## Calculated elastic constant C11, minimum optical phonon frequency, linear thermal expansion coefficient at 300 K and elastic constant C44 of crystals with the antifluorite structure

The table below gives the elastic constant C11, minimum optical phonon frequency, linear thermal expansion coefficient at 300 K and elastic constant C44 for 9 crystals with the antifluorite structure, all of them calculated with PET-OMAD-S in UPET.

| crystal | C11 (GPa) | min. optical phonon at Γ (cm⁻¹) | linear thermal expansion at 300 K (×10⁻⁶/K) | C44 (GPa) |
|---|---|---|---|---|
| In2Au | 85.3 | 115 | 21 | 16.73 |
| In2Pt | 131.5 | 135 | 12 | 28.08 |
| Ga2Au | 93.0 | 140 | 15 | 17.45 |
| Ga2Pt | 147.6 | 169 | 12 | 37.31 |
| Mg2Pb | 66.3 | 175 | 26 | 29.39 |
| Al2Au | 133.2 | 221 | 12 | 48.33 |
| Al2Pt | 181.5 | 240 | 8 | 52.62 |
| Al2Pd | 170.7 | 245 | 6 | 50.92 |
| Li2S | 78.8 | 331 | 26 | 31.50 |

The 3 crystals that contain aluminium have a mean linear thermal expansion coefficient at 300 K of 9 ×10⁻⁶/K, compared with 19 ×10⁻⁶/K for the remaining ones. Crystals with a larger linear thermal expansion coefficient at 300 K tend to have a lower elastic constant C11, although the trend is not strict. An exception is Al2Pt: its linear thermal expansion coefficient at 300 K of 8 ×10⁻⁶/K is larger than that of Al2Pd (6 ×10⁻⁶/K), but its elastic constant C11 is higher, 181.5 GPa compared with 170.7 GPa.